## Computed Poisson's ratio, volume per atom and elastic constant C44 of crystals of space group Pm-3m that contain nitrogen

The table below lists Poisson's ratio, volume per atom and elastic constant C44 for 17 crystals of space group Pm-3m that contain nitrogen. These are calculated values, obtained with PBEsol using VASP.

| crystal | Poisson's ratio | volume per atom (Å³) | C44 (GPa) |
|---|---|---|---|
| GaCu3N | 0.391 | 12.1 | 26.5 |
| Co4N | 0.308 | 9.9 | 88.2 |
| GaCo3N | 0.306 | 10.1 | 88.8 |
| Cr3AlN | 0.302 | 10.8 | 87.7 |
| Nb4CN3 | 0.271 | 10.6 | 121.9 |
| Ti3InN4 | 0.268 | 10.2 | 139.7 |
| Mn3GaN | 0.259 | 10.4 | 127.0 |
| ScIn3N4 | 0.255 | 12.3 | 127.4 |
| HfCr3N4 | 0.230 | 9.5 | 140.6 |
| Y3MgN | 0.230 | 22.4 | 55.1 |
| Ca3GeN | 0.225 | 21.6 | 43.9 |
| Sc4CN3 | 0.215 | 11.5 | 141.0 |
| ScTi3N4 | 0.213 | 9.7 | 168.6 |
| Sc3InN | 0.193 | 17.3 | 88.7 |
| Sr3PN | 0.186 | 25.2 | 35.3 |
| Sr3BiN | 0.174 | 27.8 | 38.2 |
| Ca3AsN | 0.170 | 20.9 | 50.1 |

- The volume per atom is largest for Sr3BiN, with 27.8 Å³, and smallest for HfCr3N4, with 9.5 Å³.
- On the whole, the elastic constant C44 goes down as the volume per atom goes up: where the volume per atom is larger, the elastic constant C44 is usually lower.
- Sc4CN3 and Co4N are a case where the trend breaks. Although Sc4CN3 has the larger volume per atom, at 11.5 Å³ versus 9.9 Å³, its elastic constant C44 is higher, at 141.0 GPa versus 88.2 GPa.
- Another exception shows up when Y3MgN is compared with GaCu3N. The volume per atom of Y3MgN is larger, 22.4 Å³ against 12.1 Å³, yet its elastic constant C44 is higher: 55.1 GPa for Y3MgN and 26.5 GPa for GaCu3N.
- Compare GaCu3N with ScIn3N4: the volume per atom is 12.1 Å³ versus 12.3 Å³, nearly equal, but the elastic constant C44 is 26.5 GPa versus 127.4 GPa.